For 14 films with (100) faces that contain oxygen, the table gives the mean nearest-neighbour distance and surface energy as calculated with rigid-ion Morse in LAMMPS.

```
crystal         crystal structure    film  mean nearest-neighbour distance (Å)  surface energy (J/m²)
Mg5ZnO6(100)                 C2/m  12.7 Å                                2.108                  1.104
Mg3ZnO4(100)               I4/mmm   8.5 Å                                2.095                  1.083
Li2MgZrO4(100)              I-4m2   6.3 Å                                2.055                  1.362
MgZn2O3(100)                 C2/m   8.9 Å                                2.033                  1.955
SnO2(100)                    I4/m  10.8 Å                                2.010                  1.263
MgZn3O4(100)                 Imm2   6.9 Å                                1.982                  1.145
Mg3Zn2O5(100)                C2/m   8.7 Å                                1.978                  2.777
ZnSnO3(100)                  C2/m  12.6 Å                                1.961                  1.028
MgZnO2(100)                Pmn2_1   8.3 Å                                1.941                  1.273
ScAlO3(100)                  C2/m  12.5 Å                                1.809                  1.005
MgGeO3(100)                  C2/m  12.4 Å                                1.791                  0.706
Al2O3(100)                   Pbcn   7.1 Å                                1.784                  2.584
TiSiO4(100)                  Cmmm   6.3 Å                                1.743                  1.756
SiO2(100)                I4_1/amd   7.1 Å                                1.672                  1.775
```

Of all crystals in the table, Mg3Zn2O5(100) has the highest surface energy (2.777 J/m²) and MgGeO3(100) the lowest (0.706 J/m²). In this table, mean nearest-neighbour distance and surface energy show no clear relation. Compare MgZn3O4(100) and Mg3Zn2O5(100): almost equal in mean nearest-neighbour distance (1.982 Å, 1.978 Å), they part clearly in surface energy (1.145 J/m², 2.777 J/m²).